A table of density, Young's modulus, formation energy and transverse speed of sound for crystals that contain titanium

All the values in the table below come from calculations, not measurements: SevenNet-0 in SevenNet 0.13.0 was used to work out the density, Young's modulus, formation energy and transverse speed of sound of 9 crystals that contain titanium.

```
crystal                density (g/cm³)  Young's modulus (GPa)  formation energy (eV/atom)  transverse speed of sound (km/s)
TiAlCu (half-Heusler)              4.7                     87                       -0.19                               2.6
Ti6AlN7 (C2/m)                     5.1                    374                       -1.67                               5.3
Ti2Sb2O7 (Fd-3m)                   5.6                    172                       -2.15                               3.4
TiCrN2 (P4/mmm)                    5.7                    243                       -1.13                               3.9
ScTi6Sn6 (P6/mmm)                  6.4                     67                       -0.46                               2.0
HfTi6N7 (C2/m)                     6.7                    338                       -1.79                               4.4
Ti2MoGe2 (P4/mbm)                  7.0                    122                       -0.66                               2.5
Ti3Co2PdGe3 (Amm2)                 7.5                    108                       -0.68                               2.3
HfTiW2Si4 (Pmm2)                   9.4                    132                       -0.38                               2.2
```

- The Young's modulus ranges from 67 GPa for ScTi6Sn6 up to 374 GPa for Ti6AlN7.
- Broadly speaking, where the Young's modulus is higher, the transverse speed of sound is higher as well.
- Compared with TiAlCu, HfTiW2Si4 has the higher Young's modulus (132 GPa against 87 GPa), yet its transverse speed of sound of 2.2 km/s is lower than the 2.6 km/s of TiAlCu.
- Splitting the table in two is useful here: the 3 crystals that contain nitrogen average 318 GPa in Young's modulus, and the others average 115 GPa.